For 8 films with (110) faces, the density of states near the Fermi level and work function were calculated with PW91 using SIESTA 5.4.2. The results are collected in the following table. Prior to these calculations, all structures had been relaxed using PBE.

```
crystal        crystal structure    film  DOS within 0.2 eV of the Fermi level (states/eV per atom)  work function (eV)
LaNiSi(110)               I4_1md   4.4 Å                                                       0.89                 2.6
HfSi2(110)                  Cmcm  14.3 Å                                                       0.33                 3.0
HfTiSi2(110)              P2_1/m   6.0 Å                                                       0.76                 3.1
HfCo(110)              CsCl type   8.9 Å                                                       0.70                 3.6
LiInCdNi(110)              F-43m   6.8 Å                                                       0.51                 3.8
Mo(110)                      bcc   8.9 Å                                                       0.99                 4.2
MnAlAu2(110)             Heusler   9.0 Å                                                       0.45                 4.4
RuSi(110)              CsCl type   8.3 Å                                                       0.42                 4.8
```

For these crystals, knowing the work function gives little indication of the density of states near the Fermi level.